Table of substitution energy, distance to the site's neighbours and change in volume per atom for point defects in crystals that contain hafnium

Each row holds one of 7 point defects in crystals that contain hafnium. The columns give the substitution energy, distance to the site's neighbours and change in volume per atom, calculated with SevenNet-0+D3(BJ) in SevenNet 0.13.0.

<table>
<tr><th>crystal</th><th>crystal structure</th><th>defect</th><th>substitution energy (eV)</th><th>mean distance to neighbours (Å)</th><th>change in volume (%)</th></tr>
<tr><td>HfSe2</td><td>CdI2 type</td><td>I-doped, cell of 27 atoms</td><td>0.065</td><td>2.92</td><td>2.15</td></tr>
<tr><td>Hf3N4</td><td>I-43d</td><td>Y-doped, cell of 28 atoms</td><td>1.415</td><td>2.40</td><td>1.87</td></tr>
<tr><td>Hf2SiGeO8</td><td>I-4</td><td>Zr-doped, cell of 24 atoms</td><td>0.682</td><td>2.22</td><td>0.67</td></tr>
<tr><td>HfS2</td><td>CdI2 type</td><td>P-doped, cell of 27 atoms</td><td>2.055</td><td>2.56</td><td>-0.26</td></tr>
<tr><td>HfSeS</td><td>P3m1</td><td>P-doped, cell of 27 atoms</td><td>1.548</td><td>2.56</td><td>-0.45</td></tr>
<tr><td>Hf3SeS5</td><td>P3m1</td><td>Nb-doped, cell of 36 atoms</td><td>2.252</td><td>2.50</td><td>-1.16</td></tr>
<tr><td>ZrHfS4</td><td>C2/m</td><td>Nb-doped, cell of 36 atoms</td><td>2.115</td><td>2.48</td><td>-1.35</td></tr>
</table>

The largest value of the substitution energy is 2.252 eV, for Nb-doped Hf3SeS5. The smallest is 0.065 eV, for I-doped HfSe2. As a rule, a larger change in volume per atom comes with a lower substitution energy. The trend is clear but not strict. Y-doped Hf3N4 and Zr-doped Hf2SiGeO8 form an exception. The change in volume per atom of Y-doped Hf3N4 is 1.87 %, against 0.67 % for Zr-doped Hf2SiGeO8. The substitution energy of Y-doped Hf3N4 is 1.415 eV, which is higher than the 0.682 eV of Zr-doped Hf2SiGeO8. The 4 crystals that contain sulfur have a mean substitution energy of 1.993 eV. The other crystals have a mean of 0.721 eV.

Only neutral defects are considered. Their energies assume exchange of atoms with the pure elements.